# Calculated distance to the site's neighbours and change in volume per atom of strontium-doped crystals

Calculated values (PET-OMat-S, UPET) of the distance to the site's neighbours and change in volume per atom are tabulated for 8 strontium-doped crystals.

```json
[
  {"crystal": "LaNbO4", "crystal structure": "I4_1/a", "defect": "Sr-doped, cell of 24 atoms", "mean distance to neighbours (Å)": 2.584, "change in volume (%)": 1.0},
  {"crystal": "LuF3", "crystal structure": "P-3m1", "defect": "Sr-doped, cell of 36 atoms", "mean distance to neighbours (Å)": 2.439, "change in volume (%)": 3.6},
  {"crystal": "InP", "crystal structure": "zinc blende", "defect": "Sr-doped, cell of 32 atoms", "mean distance to neighbours (Å)": 2.874, "change in volume (%)": 2.6},
  {"crystal": "Ba2ZrSnO6", "crystal structure": "P4/mmm", "defect": "Sr-doped, cell of 30 atoms", "mean distance to neighbours (Å)": 2.943, "change in volume (%)": -0.8},
  {"crystal": "Ba2MgAs2", "crystal structure": "Cmc2_1", "defect": "Sr-doped, cell of 30 atoms", "mean distance to neighbours (Å)": 3.305, "change in volume (%)": -1.0},
  {"crystal": "NaCrO2", "crystal structure": "C2/m", "defect": "Sr-doped, cell of 32 atoms", "mean distance to neighbours (Å)": 2.433, "change in volume (%)": 2.6},
  {"crystal": "CdS", "crystal structure": "zinc blende", "defect": "Sr-doped, cell of 32 atoms", "mean distance to neighbours (Å)": 2.834, "change in volume (%)": 2.3},
  {"crystal": "Na2Se", "crystal structure": "antifluorite", "defect": "Sr-doped, cell of 48 atoms", "mean distance to neighbours (Å)": 2.973, "change in volume (%)": 1.5}
]
```

Crystals with a larger change in volume per atom mostly have a smaller distance to the site's neighbours. An exception is Sr-doped InP: its change in volume per atom is larger than that of Sr-doped LaNbO4 (2.6 % against 1.0 %), yet its distance to the site's neighbours is larger (2.874 Å against 2.584 Å). Change in volume per atom: maximum for Sr-doped LuF3 (3.6 %), minimum for Sr-doped Ba2MgAs2 (−1.0 %).